# Computed electron affinity and surface energy for a set of films with (010) faces

The table lists the electron affinity and surface energy of 7 films with (010) faces, calculated with r2SCAN in the unnamed code.

| crystal | crystal structure | film | electron affinity (eV) | surface energy (J/m²) |
|---|---|---|---|---|
| HfSiO4(010) | Cmmm | 6.5 Å | 4.924 | 1.15 |
| RuAs2(010) | Pnnm | 12.3 Å | 4.816 | 1.43 |
| TiGeO4(010) | Cmmm | 16.1 Å | 6.442 | 1.15 |
| Al2GaAsP2(010) | Imm2 | 7.8 Å | 4.169 | 0.92 |
| Mg2ZnSi3N6(010) | Cm | 9.2 Å | 3.073 | 1.16 |
| Cd2SiO4(010) | Pbam | 4.9 Å | 4.066 | 1.49 |
| PbSO3(010) | P2_1/m | 10.6 Å | 2.821 | 0.41 |

Cd2SiO4(010) shows the highest surface energy of the set, 1.49 J/m², and PbSO3(010) the lowest, 0.41 J/m². Knowing the electron affinity of a crystal in this table says little about its surface energy.